## Formation energy and mean nearest-neighbour distance for a set of crystals of space group I4/mmm

Calculations with UPET at the PET-OMat-S level have now been completed for 11 crystals of space group I4/mmm, and the table gives their formation energy and mean nearest-neighbour distance.

| crystal | formation energy (eV/atom) | mean nearest-neighbour distance (Å) |
|---|---|---|
| Ba2HfS4 | -1.9296 | 2.69 |
| LaPd2As2 | -0.9060 | 2.71 |
| TiMo2 | -0.1459 | 2.70 |
| ZrW2N3 | -0.4521 | 2.16 |
| K3Co2Cl7 | -1.3983 | 2.65 |
| Mg2ZnAs2 | -0.2901 | 2.49 |
| FeNi3 | -0.0730 | 2.49 |
| Ga4Ni | -0.1523 | 2.46 |
| TiPd3 | -0.6139 | 2.78 |
| ScCu2PS2 | -0.5011 | 2.42 |
| FePd4Pt3 | -0.0928 | 2.77 |

Across these crystals, mean nearest-neighbour distance does not follow formation energy in any obvious way. The highest formation energy in the table belongs to FeNi3, at -0.0730 eV/atom, and the lowest to Ba2HfS4, at -1.9296 eV/atom.